Calculated shear modulus, volume per atom and bulk modulus across crystals that contain niobium

For 8 crystals that contain niobium, the table gives the shear modulus, volume per atom and bulk modulus that VASP yields at the PBEsol level.

| crystal | structure | shear modulus (GPa) | volume per atom (Å³) | bulk modulus (GPa) |
|---|---|---|---|---|
| Cs2NbSbO6 | Fm-3m | 114.9 | 13.807 | 162.0 |
| Nb2AlCu | Pmmm | 57.3 | 15.451 | 165.6 |
| TiNbAlC | P-6m2 | 120.7 | 13.908 | 169.0 |
| Nb6SiPb | Pm-3 | 76.2 | 17.449 | 182.9 |
| Nb3Sb | Pm-3n | 90.5 | 17.928 | 188.4 |
| NbAlC2 | P4/mmm | 159.5 | 10.379 | 259.0 |
| TiNb3N4 | Pm-3m | 161.9 | 10.230 | 327.5 |
| NbMoN2 | P-3m1 | 224.0 | 10.181 | 355.5 |

Where the shear modulus is higher, the volume per atom is usually smaller. Nb3Sb and Nb2AlCu run against this tendency: Nb3Sb has the higher shear modulus of the two (90.5 GPa against 57.3 GPa), yet its volume per atom, 17.928 Å³, is larger than that of Nb2AlCu, 15.451 Å³. Of all entries, Nb3Sb has the largest volume per atom, at 17.928 Å³, and NbMoN2 has the smallest, at 10.181 Å³.